Below are the maximum gap near the Fermi level and outward shift of the neighbours of 6 sulfur vacancies in crystals that contain oxygen. All values come from calculations with PBEsol in VASP.

| crystal | crystal structure | defect | max. gap near the Fermi level (eV) | mean outward shift of neighbours (Å) |
|---|---|---|---|---|
| MgSO4 | Cmcm | S vacancy, cell of 35 atoms | 3.85 | −0.419 |
| Bi2SO2 | I4/mmm | S vacancy, cell of 24 atoms | 0.69 | 0.015 |
| TeSO6 | R-3 | S vacancy, cell of 31 atoms | 0.86 | 0.034 |
| CaSO4 | Cmcm | S vacancy, cell of 35 atoms | 3.04 | −0.223 |
| K3NaS2O8 | P-3m1 | S vacancy, cell of 27 atoms | 2.33 | −0.211 |
| La2SO2 | P-3m1 | S vacancy, cell of 29 atoms | 2.49 | −0.002 |

At 3.85 eV, the maximum gap near the Fermi level of the S vacancy in MgSO4 is the largest in the set. That of the S vacancy in Bi2SO2, 0.69 eV, is the smallest. Where the outward shift of the neighbours is larger, the maximum gap near the Fermi level is usually smaller. Compare the S vacancy in TeSO6 and the S vacancy in Bi2SO2. Although the outward shift of the neighbours of the S vacancy in TeSO6 is larger (0.034 Å against 0.015 Å), its maximum gap near the Fermi level (0.86 eV) is larger than the 0.69 eV of the S vacancy in Bi2SO2.